GPAW 26.7.0 calculations at the GLLB-SC level provide the effective hole mass and minimum direct gap listed here for 15 crystals that contain sulfur. Structures used here come from an earlier relaxation with PBE. The column for mean atomic mass is derived from the formula alone.

```json
[
  {"crystal": "Na5AuSO2", "structure": "P4/mmm", "hole mass (mₑ)": 1.637, "minimum direct gap (eV)": 4.83, "mean atomic mass (u)": 41.8},
  {"crystal": "Cd2SeSO8", "structure": "Amm2", "hole mass (mₑ)": 2.186, "minimum direct gap (eV)": 4.56, "mean atomic mass (u)": 38.7},
  {"crystal": "InPS4", "structure": "I-4", "hole mass (mₑ)": 1.007, "minimum direct gap (eV)": 4.13, "mean atomic mass (u)": 45.7},
  {"crystal": "Mg2Zn2SeS3", "structure": "Amm2", "hole mass (mₑ)": 0.591, "minimum direct gap (eV)": 3.78, "mean atomic mass (u)": 44.3},
  {"crystal": "MgZn2SeS2", "structure": "I-4m2", "hole mass (mₑ)": 0.494, "minimum direct gap (eV)": 3.37, "mean atomic mass (u)": 49.7},
  {"crystal": "MgZn3SeS3", "structure": "Pm", "hole mass (mₑ)": 0.468, "minimum direct gap (eV)": 3.35, "mean atomic mass (u)": 49.4},
  {"crystal": "ZnPbS2", "structure": "R3m", "hole mass (mₑ)": 0.714, "minimum direct gap (eV)": 2.83, "mean atomic mass (u)": 84.2},
  {"crystal": "MgZnPbS3", "structure": "Imm2", "hole mass (mₑ)": 0.367, "minimum direct gap (eV)": 2.53, "mean atomic mass (u)": 65.5},
  {"crystal": "Zn3Pb3TeSe3S2", "structure": "P31m", "hole mass (mₑ)": 0.717, "minimum direct gap (eV)": 2.15, "mean atomic mass (u)": 103.9},
  {"crystal": "MgPb2SeS2", "structure": "Imm2", "hole mass (mₑ)": 0.365, "minimum direct gap (eV)": 1.97, "mean atomic mass (u)": 97.0},
  {"crystal": "MgHgS2", "structure": "R3m", "hole mass (mₑ)": 0.406, "minimum direct gap (eV)": 1.76, "mean atomic mass (u)": 72.3},
  {"crystal": "Zn3Te2S", "structure": "Cm", "hole mass (mₑ)": 0.241, "minimum direct gap (eV)": 1.19, "mean atomic mass (u)": 80.6},
  {"crystal": "Mg3Hg3Se5S", "structure": "Cm", "hole mass (mₑ)": 0.260, "minimum direct gap (eV)": 1.06, "mean atomic mass (u)": 91.8},
  {"crystal": "Zn4Te2SeS", "structure": "Pm", "hole mass (mₑ)": 0.231, "minimum direct gap (eV)": 0.89, "mean atomic mass (u)": 78.5},
  {"crystal": "MgHg3SeS3", "structure": "Pm", "hole mass (mₑ)": 0.219, "minimum direct gap (eV)": 0.72, "mean atomic mass (u)": 100.2}
]
```

Minimum direct gap and effective hole mass tend to rise together here: a larger effective hole mass mostly comes with a larger minimum direct gap. One exception is Zn3Pb3TeSe3S2: its effective hole mass is larger than that of MgZn2SeS2 (0.717 mₑ against 0.494 mₑ), yet its minimum direct gap is smaller (2.15 eV against 3.37 eV).

The 8 crystals that contain magnesium have a mean effective hole mass of 0.396 mₑ, the others one of 0.962 mₑ. Effective hole mass ranges from 0.219 mₑ for MgHg3SeS3 to 2.186 mₑ for Cd2SeSO8.